### Screening of crystals of space group Amm2 that contain antimony by formation energy and Debye temperature

Using MACE with MACE-MPA-0, we computed the formation energy and Debye temperature for a set of 11 crystals of space group Amm2 that contain antimony, listed in the table that follows.

| crystal | formation energy (eV/atom) | elastic Debye temperature (K) |
|---|---|---|
| In2Ag8AuSb | −0.011 | 157.0 |
| Al2In4B2Sb7As | 0.079 | 207.8 |
| GaIn3SbAs3 | −0.186 | 209.4 |
| AlGaIn2Sb3As | −0.168 | 214.9 |
| Al2In4B2Sb3As5 | −0.005 | 220.0 |
| Al2In6SbAs7 | −0.264 | 230.4 |
| La3Rh3SnSb2 | −0.957 | 231.9 |
| La3Rh3Sn2Sb | −0.940 | 238.4 |
| ScHf5FeSb2 | −0.424 | 246.4 |
| Y2Mn2AlSb | −0.339 | 292.5 |
| Sc5HfFeSb2 | −0.528 | 312.9 |

The highest Debye temperature belongs to Sc5HfFeSb2 and the lowest Debye temperature to In2Ag8AuSb, with 312.9 K and 157.0 K respectively. On the whole, the Debye temperature and the formation energy run against each other: where the Debye temperature is higher, the formation energy tends to be lower. Compare Y2Mn2AlSb with La3Rh3SnSb2: the Debye temperature is higher for Y2Mn2AlSb (292.5 K against 231.9 K), while the formation energy is higher (−0.339 eV/atom against −0.957 eV/atom). The 6 crystals that contain indium have a mean Debye temperature of 206.6 K, compared with 264.4 K for the rest. Take Al2In6SbAs7 and La3Rh3SnSb2. Their Debye temperature is almost the same, 230.4 K and 231.9 K, but the formation energy comes out clearly different, −0.264 eV/atom and −0.957 eV/atom.